## Calculated mean nearest-neighbour distance, Grüneisen parameter and linear thermal expansion coefficient at 300 K of crystals of the Cu3Au type

My calculations with PBEsol in VASP gave the mean nearest-neighbour distance, Grüneisen parameter and linear thermal expansion coefficient at 300 K of the 12 crystals of the Cu3Au type shown in the table.

```
crystal  mean nearest-neighbour distance (Å)  Grüneisen parameter at 300 K  linear thermal expansion at 300 K (×10⁻⁶/K)
YPt3                                  2.8725                           2.3                                         9.66
Au3Rh                                 2.8327                           2.8                                        12.01
ZrPt3                                 2.8261                           2.4                                         7.92
LiGa3                                 2.8234                           1.9                                        29.09
AgMo3                                 2.7918                           2.2                                         7.63
ZrRh3                                 2.7609                           2.2                                         8.17
PdPt3                                 2.7598                           2.5                                         8.60
Pt3Ir                                 2.7544                           2.6                                         7.75
Pd3Pt                                 2.7441                           2.3                                         9.58
TaRu3                                 2.7258                           2.4                                         7.45
TiIr3                                 2.7114                           2.3                                         6.53
VIr3                                  2.6844                           2.4                                         6.55
```

Of all the crystals in the table, YPt3 has the largest mean nearest-neighbour distance (2.8725 Å) and VIr3 the smallest (2.6844 Å). There is a rough trend in the table. The crystals with a larger mean nearest-neighbour distance usually also have a larger linear thermal expansion coefficient at 300 K. An example that breaks the pattern is AgMo3 compared with Pd3Pt. Its mean nearest-neighbour distance (2.7918 Å) is larger than that of Pd3Pt (2.7441 Å), and still its linear thermal expansion coefficient at 300 K (7.63 ×10⁻⁶/K) is smaller than the 9.58 ×10⁻⁶/K of Pd3Pt.